The table below lists the band gaps of 6 crystals of space group P4/nmm that contain oxygen, calculated with rSCAN in VASP. All calculations started from structures that had been relaxed with rev-vdW-DF2. The mean atomic mass in the table was taken from the formula, not calculated.

| crystal | band gap (eV) | mean atomic mass (u) |
|---|---|---|
| MgGeO2 | 1.86 | 32.2 |
| CuGeO2 | 0.00 | 42.0 |
| ZnGeO2 | 0.00 | 42.5 |
| ZnSnO2 | 0.22 | 54.0 |
| CdSnO2 | 0.00 | 65.8 |
| GePbO2 | 1.45 | 78.0 |

We found no clear connection between the band gap and the mean atomic mass of these crystals.